Computed maximum atomic spin moment and gap between filled and empty levels, indium vacancies

This page collects maximum atomic spin moment and gap between filled and empty levels for 10 indium vacancies. All values come from HSE06 calculations in VASP. All structures come from a prior relaxation with r2SCAN.

| crystal | crystal structure | defect | max. spin moment of an atom (μB) | gap between filled and empty levels (eV) |
|---|---|---|---|---|
| InAlN2 | P3m1 | In vacancy, cell of 35 atoms | 0.5 | 0.75 |
| In3SbAs2 | Cm | In vacancy (site 5 of 6), cell of 23 atoms | 0.2 | 0.00 |
| MgIn2O4 | spinel | In vacancy, cell of 27 atoms | 0.4 | 0.00 |
| Al2GaIn3N6 | Cm | In vacancy (site 3 of 3), cell of 23 atoms | 0.6 | 1.12 |
| AlInO3 | R3c | In vacancy, cell of 39 atoms | 0.7 | 1.47 |
| Sc2AlInO6 | R3 | In vacancy, cell of 39 atoms | 0.6 | 1.99 |
| AlIn2N3 | P3m1 | In vacancy (site 3 of 4), cell of 35 atoms | 0.5 | 0.60 |
| AlGaIn2O6 | P-6m2 | In vacancy, cell of 29 atoms | 0.4 | 0.00 |
| ScZnInO4 | R3m | In vacancy, cell of 27 atoms | 0.6 | 0.34 |
| GaInCu2O4 | Pmma | In vacancy, cell of 31 atoms | 0.3 | 0.00 |

- The In vacancy in AlInO3 shows the largest maximum atomic spin moment in the table, at 0.7 μB, while the In vacancy in In3SbAs2 has the smallest, at 0.2 μB.
- As a rule, where the gap between filled and empty levels is larger, the maximum atomic spin moment is larger too.
- Compare the In vacancy in InAlN2 with the In vacancy in ScZnInO4: the In vacancy in InAlN2 has the larger gap between filled and empty levels, 0.75 eV against 0.34 eV, while its maximum atomic spin moment of 0.5 μB is smaller than the 0.6 μB of the In vacancy in ScZnInO4.
- For the 6 crystals that contain aluminium, the mean maximum atomic spin moment is 0.6 μB. For all others it is 0.4 μB.